# Density, mean nearest-neighbour distance and formation energy of crystals that contain selenium

Calculations with SevenNet-0 in SevenNet give the density, mean nearest-neighbour distance and formation energy shown here. The set holds 7 crystals that contain selenium.

\begin{tabular}{lrrr}
\hline
crystal & density (g/cm³) & mean nearest-neighbour distance (Å) & formation energy (eV/atom) \\
\hline
Pb6TeSe5 (P3m1) & 6.332 & 3.021 & -0.480 \\
CdPbTeSe (R3m) & 7.511 & 3.004 & -0.456 \\
Zr3HfSe8 (R-3m) & 6.326 & 2.837 & -1.173 \\
Na2HgSe2 (I4/mmm) & 4.435 & 2.693 & -0.753 \\
Hg4Se3S (P-43m) & 7.443 & 2.655 & -0.187 \\
LaAlSe3 (R3c) & 4.205 & 2.464 & -1.287 \\
CuBiSeO (P4/nmm) & 8.633 & 2.431 & -0.677 \\
\hline
\end{tabular}

At the top of the range is CuBiSeO, with the highest density: 8.633 g/cm³. At the bottom is LaAlSe3, with 4.205 g/cm³. Density and formation energy tend to move together. Where the density is higher, the formation energy is mostly higher. One exception is CuBiSeO compared with Hg4Se3S. The density of CuBiSeO is higher (8.633 g/cm³ against 7.443 g/cm³). Its formation energy, -0.677 eV/atom, is still lower than the -0.187 eV/atom of Hg4Se3S. By density, Pb6TeSe5 and Zr3HfSe8 are almost equal (6.332 g/cm³ and 6.326 g/cm³). By formation energy, they are not: -0.480 eV/atom against -1.173 eV/atom.